This table collects calculated maximum atomic orbital moment and maximum atomic spin moment for 6 point defects in crystals that contain lanthanum, obtained with PBEsol+SOC in VASP 6.6.1. The crystal structures were relaxed beforehand with a different method, PBEsol.

```
crystal    crystal structure                      defect  max. orbital moment of an atom (μB)  max. spin moment of an atom (μB)
LaNbO4                I4_1/a                      25% Ce                                0.596                             0.858
BaLaAlS4              P2_1/m  Gd-doped, cell of 28 atoms                                0.038                             6.734
LaBr3                 P6_3/m                     16.7% O                                0.036                             0.343
LaAlO3                  R-3c   V-doped, cell of 40 atoms                                0.029                             1.814
La2TaNbO8                 C2  As-doped, cell of 24 atoms                                0.026                             0.329
La2O3                  P-3m1   V-doped, cell of 45 atoms                                0.002                             1.693
```

The maximum atomic spin moment ranges from 0.329 μB for As-doped La2TaNbO8 to 6.734 μB for Gd-doped BaLaAlS4. The data give no sign of a clear connection between maximum atomic orbital moment and maximum atomic spin moment.